Results for crystals that contain zinc: formation energy and volume per atom

For 8 crystals that contain zinc, the table gives the formation energy and volume per atom as calculated with PET-OMat-S in UPET 0.3.1. The column of mean atomic mass is derived from the formula rather than calculated.

| crystal | structure | formation energy (eV/atom) | volume per atom (Å³) | mean atomic mass (u) |
|---|---|---|---|---|
| ZnTl2Cl4 | P2_1 | -1.2781 | 32.4 | 88.0 |
| ZnSiCl6 | R-3 | -1.0954 | 21.5 | 38.3 |
| Zn4TeSe2S | Pm | -0.6422 | 24.2 | 72.4 |
| Zn3HgS4 | Cm | -0.6208 | 21.8 | 65.6 |
| ZnCd6HgSe8 | P1 | -0.5761 | 29.2 | 98.3 |
| Zn2GaNi | P4/mmm | -0.1009 | 14.5 | 64.8 |
| ZnFeTe2 | P-3m1 | -0.0069 | 20.2 | 94.1 |
| Zn2Al3 | P-3m1 | 0.1222 | 17.7 | 42.3 |

Crystals with a larger volume per atom tend to have a lower formation energy. The tendency does not hold for ZnCd6HgSe8 and ZnSiCl6: the volume per atom of ZnCd6HgSe8 is larger (29.2 Å³ against 21.5 Å³), but its formation energy, -0.5761 eV/atom, is higher than that of ZnSiCl6, -1.0954 eV/atom. The volume per atom ranges from 14.5 Å³ for Zn2GaNi to 32.4 Å³ for ZnTl2Cl4.